# Crystals that contain lithium: band gap, effective electron mass and mean nearest-neighbour distance

This covers 7 crystals that contain lithium. The band gap, effective electron mass and mean nearest-neighbour distance in the table were all obtained from r2SCAN calculations in VASP 6.6.1.

```
crystal,structure,band gap (eV),electron mass (mₑ),mean nearest-neighbour distance (Å)
Li2Ta4O11,R-3c,3.932,1.246,1.972
LiInCd2Se4,I-42m,1.643,0.166,2.588
Li6BiSb,P4/mmm,0.811,0.341,2.849
Li2MoO4,spinel,4.315,2.344,1.876
Li5GaTeN2,P4/mmm,0.865,0.264,2.106
Li2TaBiO6,R3,2.047,0.706,1.976
LiSn2BiO6,R3,2.582,0.767,2.090
```

Of all the crystals listed, Li2MoO4 has the largest band gap and Li6BiSb the smallest band gap: 4.315 eV and 0.811 eV, respectively. Broadly, the crystals with a larger mean nearest-neighbour distance are the ones with a smaller band gap, though there are exceptions. A case that breaks the pattern is LiInCd2Se4. Its mean nearest-neighbour distance is larger than that of Li5GaTeN2 (2.588 Å vs. 2.106 Å), and still its band gap is larger, 1.643 eV against 0.865 eV for Li5GaTeN2.

Keep in mind that calculations like these don't tell you whether all of these crystals can actually be made. Some of them exist only on paper.